Point defects in crystals that contain zinc: density of states near the Fermi level and maximum atomic spin moment

This log entry collects the density of states near the Fermi level and maximum atomic spin moment of 8 point defects in crystals that contain zinc, calculated at the PBE level in the unnamed code.

| crystal | crystal structure | defect | DOS within 0.4 eV of the Fermi level (states/eV per atom) | max. spin moment of an atom (μB) |
|---|---|---|---|---|
| Zn2Cu5 | R-3m | 12.5% Mn | 0.3 | 3.09 |
| MnZnPd4 | P2_1/m | Pd vacancy (next to 1 Mn, 8 Pd and 4 Zn), cell of 23 atoms | 0.4 | 3.97 |
| ZnFeNiO4 | Imma | Fe vacancy, cell of 27 atoms | 0.5 | 1.65 |
| ZnCuO2 | P-4m2 | Al-doped, cell of 32 atoms | 0.6 | 0.52 |
| MnZn | CsCl type | Cd-doped, cell of 32 atoms | 0.6 | 3.36 |
| TiVZn6 | P4/mmm | V-on-Zn antisite (next to 4 Ti and 8 Zn), cell of 32 atoms | 0.6 | 1.02 |
| LaZn | CsCl type | Gd-doped, cell of 32 atoms | 1.0 | 7.12 |
| ZnFe2Co | P4/mmm | 25% Cr | 1.1 | 2.50 |

No clear relation between maximum atomic spin moment and density of states near the Fermi level shows up in this table. The highest density of states near the Fermi level in the table belongs to ZnFe2Co with 25% Cr (1.1 states/eV per atom), the lowest density of states near the Fermi level to Zn2Cu5 with 12.5% Mn (0.3 states/eV per atom).